Band gap and ionisation energy in a set of films that contain phosphorus

The table below gives the band gap and ionisation energy of 8 films that contain phosphorus. I calculated all values with PBE in Quantum ESPRESSO 7.5.

```
crystal           crystal structure                   film  band gap (eV)  ionisation energy (eV)
GaP(110)                zinc blende                  5.8 Å            0.5                   5.415
BP(10-10)                  wurtzite                 11.1 Å            0.6                   5.033
InP(110)                zinc blende                 16.9 Å            0.9                   5.168
GaBPN(11-20)                    R3m                  9.6 Å            0.9                   5.092
Ga4In2AsP4N(100)                  –  8 Å, N at the surface            1.0                   5.181
Ga2PN(11-20)                    R3m                  7.1 Å            1.0                   5.322
In2SbP(11-20)                  P3m1                  8.9 Å            1.0                   4.933
AlGaPN(11-20)                  P3m1                  7.0 Å            1.5                   5.249
```

No clear trend links the ionisation energies in the table to the band gaps. The band gap ranges from 0.5 eV for GaP(110) to 1.5 eV for AlGaPN(11-20). The 4 crystals that contain nitrogen have a mean band gap of 1.1 eV, and the others one of 0.8 eV.